This table gives calculated values of the volume per atom, density and formation energy for 9 crystals of space group Cmc2_1, obtained with PET-MAD-S 1.6 in UPET 0.3.1. Unlike the calculated properties, the mean atomic mass requires nothing beyond the formula.

| crystal | volume per atom (Å³) | mean atomic mass (u) | density (g/cm³) | formation energy (eV/atom) |
|---|---|---|---|---|
| GeSn3C2 | 19.47 | 75.5 | 6.44 | 0.65 |
| Si3Ge2C | 16.75 | 40.3 | 3.99 | 0.10 |
| Si2Ge3Sn | 23.53 | 65.5 | 4.62 | 0.04 |
| WAs2 | 17.20 | 111.2 | 10.74 | −0.03 |
| CsLaCdN2 | 21.28 | 82.4 | 6.43 | −0.43 |
| Ga3As2P | 21.93 | 65.0 | 4.92 | −0.45 |
| ZrMo2N3 | 10.90 | 54.2 | 8.26 | −0.89 |
| Ba2CdAs2 | 32.79 | 107.4 | 5.44 | −1.18 |
| LiSi2N3 | 9.69 | 17.5 | 3.00 | −1.34 |

- WAs2 has the highest density in the table (10.74 g/cm³). The lowest density is found for LiSi2N3 (3.00 g/cm³).
- There is a general tendency for the density to be higher where the mean atomic mass is higher.
- The tendency does not hold for Ba2CdAs2 and ZrMo2N3. The mean atomic mass of Ba2CdAs2, 107.4 u, is higher than that of ZrMo2N3, 54.2 u, but its density, 5.44 g/cm³, is lower than the 8.26 g/cm³ of ZrMo2N3.
- Density is mean atomic mass divided by volume per atom. For Ba2CdAs2 the mean atomic mass is larger than for ZrMo2N3, but the volume per atom is larger still: 32.79 Å³ against 10.90 Å³. Therefore Ba2CdAs2 is less dense.
- Averaged over the 3 crystals that contain silicon, the density is 3.87 g/cm³, compared with 7.04 g/cm³ for the rest.